Calculated change in volume per atom, maximum gap near the Fermi level and distance to the site's neighbours for point defects in crystals that contain barium

The table lists the change in volume per atom, maximum gap near the Fermi level and distance to the site's neighbours of 18 point defects in crystals that contain barium, calculated with r2SCAN in the unnamed code.

```
crystal      crystal structure                      defect  change in volume (%)  max. gap near the Fermi level (eV)  mean distance to neighbours (Å)
BaMg2P2O8                  R-3                    12.5% As                 0.965                               5.754                             1.69
BaSnO3        cubic perovskite  Ge-doped, cell of 40 atoms                -1.906                               1.315                             1.96
Ba2SrTi3O9                Pmm2                    8.33% Ta                -0.015                               2.361                             1.98
BaSc2Se4O12                P-1  Bi-doped, cell of 38 atoms                 1.536                               4.181                             2.03
BaCu2O2               I4_1/amd   P-doped, cell of 30 atoms                 4.154                               1.052                             2.10
BaZrO3                  I4/mcm  Sb-doped, cell of 30 atoms                 0.387                               2.563                             2.13
Ba3Nb2O8                  R-3m                     12.5% S                10.229                               4.211                             2.32
BaSi2                     Pnma  Ni-doped, cell of 24 atoms                -1.290                               0.303                             2.38
BaCuSi2P3               P2_1/m  Al-doped, cell of 28 atoms                 0.325                               0.495                             2.39
Ba2In2O5                  Ima2  Se-doped, cell of 36 atoms                 4.428                               1.218                             2.52
BaZnSO                    Cmcm  La-doped, cell of 32 atoms                -1.461                               2.559                             2.55
BaAu2SnS4               C222_1  Bi-doped, cell of 32 atoms                 0.332                               1.109                             2.67
BaSrCd4P4                 C2/m  Ge-doped, cell of 30 atoms                 0.726                               0.884                             2.70
BaZnAsF                 P4/nmm                    12.5% Te                 2.121                               0.460                             2.83
Ba2ZrTiO6                 Amm2  Sr-doped, cell of 40 atoms                -0.665                               3.265                             2.89
BaYAgTe3                  Cmcm  Sb-doped, cell of 36 atoms                -0.303                               0.942                             2.98
Ba4Zr3O10               I4/mmm  Cs-doped, cell of 34 atoms                 1.370                               3.463                             2.99
BaTe                 rock salt  Sb-doped, cell of 32 atoms                 0.110                               1.510                             3.55
```

The change in volume per atom of Ba3Nb2O8 with 12.5% S is the largest in the table, at 10.229 %, and that of Ge-doped BaSnO3 the smallest, at -1.906 %. No clear link between the change in volume per atom and the maximum gap near the Fermi level appears in these data.